# Calculated band gaps of crystals that contain indium

Using GPAW 26.7.0 at the r2SCAN level, the band gaps were computed for 6 crystals that contain indium, and the table below reports them. The geometries entering the workflow had already been relaxed using PBE+D3(BJ), not the method of the property calculations. The mean atomic mass is taken from the chemical formula and does not depend on the calculations.

```json
[
  {"crystal": "LiInNCl", "structure": "R3m", "mean atomic mass (u)": 42.80, "band gap (eV)": 1.4},
  {"crystal": "Ga3InS4", "structure": "P3m1", "mean atomic mass (u)": 56.53, "band gap (eV)": 1.7},
  {"crystal": "LiInBr4", "structure": "Cmmm", "mean atomic mass (u)": 73.56, "band gap (eV)": 2.0},
  {"crystal": "Ga3InSe4", "structure": "P3m1", "mean atomic mass (u)": 79.98, "band gap (eV)": 1.1},
  {"crystal": "Ga3InTe4", "structure": "P3m1", "mean atomic mass (u)": 104.30, "band gap (eV)": 0.3},
  {"crystal": "InAuSeS", "structure": "P3m1", "mean atomic mass (u)": 105.71, "band gap (eV)": 0.0}
]
```

Comparing the columns shows that a smaller band gap mostly accompanies a higher mean atomic mass, even if the pattern has exceptions. The tendency does not hold for LiInBr4 and LiInNCl. Here the crystal with the higher mean atomic mass is LiInBr4 (73.56 u against 42.80 u), but the band gap of LiInBr4 (2.0 eV) is larger than that of LiInNCl (1.4 eV). The band gap drops steadily through the series Ga3InS4 1.7 eV, Ga3InSe4 1.1 eV, Ga3InTe4 0.3 eV, where one element is replaced by the next one down its group.